Calculated quantities: volume per atom, maximum zone-centre phonon frequency without LO shift and formation energy. Set: 6 crystals that contain phosphorus. Method: r2SCAN+rVV10. Program: VASP 6.6.1. Unlike the other quantities, the mean atomic mass requires no calculation of the crystal. It is fixed by the formula.

| crystal | structure | volume per atom (Å³) | mean atomic mass (u) | max. phonon at Γ, no LO shift (cm⁻¹) | formation energy (eV/atom) |
|---|---|---|---|---|---|
| ScPbPBr2 | P-6m2 | 36.5 | 88.59 | 394.07 | −0.844 |
| SnPBr | P3m1 | 26.9 | 76.53 | 315.82 | −0.292 |
| InBSbP | R3m | 21.7 | 69.59 | 684.75 | 0.039 |
| GaBAsP | R3m | 16.8 | 46.61 | 718.50 | −0.199 |
| Al2PN | R3m | 14.9 | 24.74 | 664.33 | −0.846 |
| BP | P-6m2 | 16.3 | 20.89 | 987.59 | −0.080 |

The highest maximum zone-centre phonon frequency without LO shift in the table belongs to BP (987.59 cm⁻¹), the lowest to SnPBr (315.82 cm⁻¹). Crystals with a higher mean atomic mass mostly have a lower maximum zone-centre phonon frequency without LO shift. ScPbPBr2 and SnPBr deviate from this tendency. ScPbPBr2 has the higher mean atomic mass of the two (88.59 u against 76.53 u), yet its maximum zone-centre phonon frequency without LO shift is higher than that of SnPBr (394.07 cm⁻¹ against 315.82 cm⁻¹). For the subset of 3 crystals that contain boron, the average maximum zone-centre phonon frequency without LO shift is 796.95 cm⁻¹. The complementary subset averages 458.07 cm⁻¹.